Listed here are the elastic constant C12, elastic constant C13, Young's modulus and elastic constant C11 of 17 crystals of space group P-6m2. All values were obtained from LDA calculations run in SIESTA 5.4.2.

```
crystal    C12 (GPa)  C13 (GPa)  Young's modulus (GPa)  C11 (GPa)
ZrSiC2        262.67         58                  95.38      272.4
B2PN          239.39         -3                 132.61      471.9
TaCo6W        228.18        192                 405.72      542.1
Au3Pd         197.64        140                 104.51      272.3
SiSnC2        188.61         12                  99.78      384.5
Zn3Pd         120.76        110                 145.77      212.5
ZrWS4          83.81         13                  71.34      178.9
HfMoS4         76.13         14                  75.70      186.3
TiMoS4         67.21         17                  88.19      204.3
Sc3Hf          51.61         43                 101.49      134.9
WMoTe2Se2      39.57         17                 102.36      178.4
Sn2SbBr        31.07         36                  46.09       56.5
Al2SeS         27.97         12                  51.74      105.7
In2SeS         26.42         18                  45.48       75.3
GaInTeSe       23.97         15                  44.44       75.2
Ga2TeSe        22.72         14                  46.38       86.0
Na6BiSb        16.95          5                  32.93       45.5
```

Of all entries, ZrSiC2 has the highest elastic constant C12, at 262.67 GPa, while Na6BiSb has the lowest elastic constant C12, at 16.95 GPa. On the whole, elastic constant C12 increases along with elastic constant C11: where the elastic constant C11 is higher, the elastic constant C12 is usually higher too. Exceptions exist, such as Ga2TeSe compared with Sn2SbBr. The elastic constant C11 of Ga2TeSe (86.0 GPa) is higher than that of Sn2SbBr (56.5 GPa), but its elastic constant C12 (22.72 GPa) is lower than 31.07 GPa. When only the 5 crystals that contain selenium are considered, the mean elastic constant C12 is 28.13 GPa. The rest average 130.34 GPa.